Films with (11-20) faces: computed surface energy and work function

This table lists the surface energy and work function of 20 films with (11-20) faces. All values were calculated with PBEsol in VASP.

```json
[
  {"crystal": "Ga2AuBi3(11-20)", "crystal structure": "P6/mmm", "film": "10.9 Å", "surface energy (J/m²)": 0.287, "work function (eV)": 4.21},
  {"crystal": "Li(11-20)", "crystal structure": "R-3m", "film": "4.6 Å", "surface energy (J/m²)": 0.498, "work function (eV)": 3.00},
  {"crystal": "GePbC(11-20)", "crystal structure": "P-3m1", "film": "7.7 Å", "surface energy (J/m²)": 0.893, "work function (eV)": 4.32},
  {"crystal": "SrAlSi(11-20)", "crystal structure": "P-6m2", "film": "8.5 Å", "surface energy (J/m²)": 1.041, "work function (eV)": 3.81},
  {"crystal": "TiAl2Co(11-20)", "crystal structure": "R3m", "film": "4.3 Å", "surface energy (J/m²)": 1.603, "work function (eV)": 3.95},
  {"crystal": "Al3Ir(11-20)", "crystal structure": "R-3m", "film": "8.6 Å", "surface energy (J/m²)": 1.683, "work function (eV)": 4.32},
  {"crystal": "ZrSiC2(11-20)", "crystal structure": "P3m1", "film": "4.9 Å", "surface energy (J/m²)": 1.791, "work function (eV)": 3.53},
  {"crystal": "Ni2MoSi3(11-20)", "crystal structure": "R3m", "film": "3.7 Å", "surface energy (J/m²)": 1.917, "work function (eV)": 4.70},
  {"crystal": "NbMoN2(11-20)", "crystal structure": "P-6m2", "film": "8.8 Å", "surface energy (J/m²)": 1.942, "work function (eV)": 4.18},
  {"crystal": "MoSiC2(11-20)", "crystal structure": "P6_3mc", "film": "7.7 Å", "surface energy (J/m²)": 2.088, "work function (eV)": 4.67},
  {"crystal": "PdPt(11-20)", "crystal structure": "R-3m", "film": "9.6 Å", "surface energy (J/m²)": 2.191, "work function (eV)": 5.12},
  {"crystal": "AlCo(11-20)", "crystal structure": "WC type", "film": "8.1 Å", "surface energy (J/m²)": 2.208, "work function (eV)": 4.19},
  {"crystal": "WMoN2(11-20)", "crystal structure": "P-6m2", "film": "7.1 Å", "surface energy (J/m²)": 2.236, "work function (eV)": 4.52},
  {"crystal": "TiWC2(11-20)", "crystal structure": "P-6m2", "film": "5.4 Å", "surface energy (J/m²)": 2.412, "work function (eV)": 4.41},
  {"crystal": "VSiC2(11-20)", "crystal structure": "P3m1", "film": "6.2 Å", "surface energy (J/m²)": 2.428, "work function (eV)": 4.41},
  {"crystal": "HfVN2(11-20)", "crystal structure": "P-6m2", "film": "7.3 Å", "surface energy (J/m²)": 2.436, "work function (eV)": 3.90},
  {"crystal": "ScBC(11-20)", "crystal structure": "P6_3/mmc", "film": "4.4 Å", "surface energy (J/m²)": 2.493, "work function (eV)": 3.42},
  {"crystal": "FeNi(11-20)", "crystal structure": "WC type", "film": "8.6 Å", "surface energy (J/m²)": 2.609, "work function (eV)": 4.42},
  {"crystal": "Hf2CrCN2(11-20)", "crystal structure": "P3m1", "film": "9.5 Å", "surface energy (J/m²)": 3.099, "work function (eV)": 3.54},
  {"crystal": "Hf2TiCN2(11-20)", "crystal structure": "P3m1", "film": "6.3 Å", "surface energy (J/m²)": 3.333, "work function (eV)": 3.46}
]
```

The largest work function belongs to PdPt(11-20) (5.12 eV). The smallest work function belongs to Li(11-20) (3.00 eV). Sort the crystals by the work function, and the surface energy shows no clear pattern. Compare Ga2AuBi3(11-20) with NbMoN2(11-20). The work function is almost equal (4.21 eV and 4.18 eV). The surface energy is not: 0.287 J/m² for Ga2AuBi3(11-20), 1.942 J/m² for NbMoN2(11-20).